Calculations with r2SCAN+rVV10 in VASP 6.6.1 provided the minimum optical phonon frequency and volume per atom of the 12 crystals that contain aluminium listed here.

<table>
<tr><th>crystal</th><th>structure</th><th>min. optical phonon at Γ (cm⁻¹)</th><th>volume per atom (Å³)</th></tr>
<tr><td>Li2AlPd</td><td>F-43m</td><td>202</td><td>13.862</td></tr>
<tr><td>AlOs2Mo</td><td>Heusler</td><td>180</td><td>14.255</td></tr>
<tr><td>AlP</td><td>wurtzite</td><td>109</td><td>20.393</td></tr>
<tr><td>Al3AsP2</td><td>P3m1</td><td>82</td><td>21.141</td></tr>
<tr><td>Al2SbAs</td><td>P3m1</td><td>60</td><td>25.930</td></tr>
<tr><td>AlGeTe3</td><td>P-31m</td><td>54</td><td>29.916</td></tr>
<tr><td>AlGaBiP</td><td>Pmm2</td><td>51</td><td>25.359</td></tr>
<tr><td>AlSb</td><td>wurtzite</td><td>48</td><td>29.325</td></tr>
<tr><td>AlGa2SbP2</td><td>P3m1</td><td>42</td><td>22.802</td></tr>
<tr><td>AlBiSb2</td><td>P-4m2</td><td>37</td><td>35.588</td></tr>
<tr><td>AlGa2SbAs2</td><td>P3m1</td><td>34</td><td>24.555</td></tr>
<tr><td>AlPbTe3</td><td>P-31m</td><td>-38</td><td>31.630</td></tr>
</table>

The volume per atom and the minimum optical phonon frequency tend to run in opposite directions: a larger volume per atom usually comes with a lower minimum optical phonon frequency. AlGeTe3 and AlGa2SbAs2 run against this tendency. The volume per atom is 29.916 Å³ for AlGeTe3 and 24.555 Å³ for AlGa2SbAs2, but the minimum optical phonon frequency of AlGeTe3, 54 cm⁻¹, is higher than that of AlGa2SbAs2, 34 cm⁻¹. The minimum optical phonon frequency ranges from -38 cm⁻¹ for AlPbTe3 to 202 cm⁻¹ for Li2AlPd. Imaginary phonon frequencies are reported here with a negative sign. Wherever one appears, the structure is unstable in this form.